The values of minimum direct gaps shown here for 9 crystals of space group I-42d were obtained from calculations with r2SCAN, run in VASP 6.6.1. Before these calculations, all structures were relaxed with PBEsol. The mean atomic mass is not a result of the calculations, but follows directly from the chemical formula.

```
crystal,minimum direct gap (eV),mean atomic mass (u)
ZnSnSb2,0.23,107
GaCuSe2,0.52,73
SnTe2,0.60,125
GaAgSe2,0.71,84
CuBSe2,1.70,58
InAlN2,1.85,42
MgCdSe2,2.16,74
Zn2SiO4,3.46,32
CaCN2,3.98,20
```

Crystals with a larger minimum direct gap tend to have a lower mean atomic mass, though not in every case. The tendency does not hold for GaAgSe2 and GaCuSe2. Although the minimum direct gap of GaAgSe2 is larger (0.71 eV compared with 0.52 eV), its mean atomic mass of 84 u is higher than the 73 u of GaCuSe2. The same kind of deviation appears for MgCdSe2 and CuBSe2. With 2.16 eV, MgCdSe2 has the larger minimum direct gap of the two (against 1.70 eV for CuBSe2), and yet its mean atomic mass of 74 u is higher than the value of 58 u for CuBSe2. Of all the entries, CaCN2 reaches the largest minimum direct gap and ZnSnSb2 the smallest, with 3.98 eV and 0.23 eV respectively.